## Calculated minimum direct gap, linear thermal expansion coefficient at 300 K and minimum optical phonon frequency for crystals that contain aluminium

The table below lists the minimum direct gap, linear thermal expansion coefficient at 300 K and minimum optical phonon frequency of 14 crystals that contain aluminium, all calculated with PBEsol in Quantum ESPRESSO 7.5.

| crystal | minimum direct gap (eV) | linear thermal expansion at 300 K (×10⁻⁶/K) | min. optical phonon at Γ (cm⁻¹) |
|---|---|---|---|
| ScAl2N3 (I-4m2) | 2.377 | 3.26 | 208.0 |
| Al2GaN3 (I-4m2) | 3.133 | 3.32 | 209.3 |
| Al3SbAs2 (I-4m2) | 1.119 | 4.04 | 67.9 |
| Al2GaAs3 (I-4m2) | 1.206 | 4.61 | 77.6 |
| AlAgTe2 (I-42d) | 1.086 | 5.17 | 30.9 |
| VAlO4 (Cmcm) | 3.155 | 5.80 | 179.6 |
| TaAlFe2 (Heusler) | 0.306 | 6.29 | 216.0 |
| AlCuO2 (P6_3/mmc) | 2.453 | 6.42 | 74.6 |
| AlHO2 (Pmn2_1) | 6.010 | 6.50 | 256.7 |
| Al2HgS4 (I-4) | 2.125 | 7.70 | 64.5 |
| ZnAl2Se4 (I-4) | 2.183 | 7.78 | 80.6 |
| NbAlO4 (C2/c) | 2.829 | 9.30 | 163.4 |
| InAlN2 (R-3m) | 2.260 | 9.37 | 184.7 |
| Sr2VAlO6 (Fm-3m) | 1.394 | 9.74 | 104.2 |

The largest linear thermal expansion coefficient at 300 K in the table belongs to Sr2VAlO6 (9.74 ×10⁻⁶/K). The smallest belongs to ScAl2N3 (3.26 ×10⁻⁶/K). For these crystals, knowing the minimum direct gap doesn't tell you much about the linear thermal expansion coefficient at 300 K.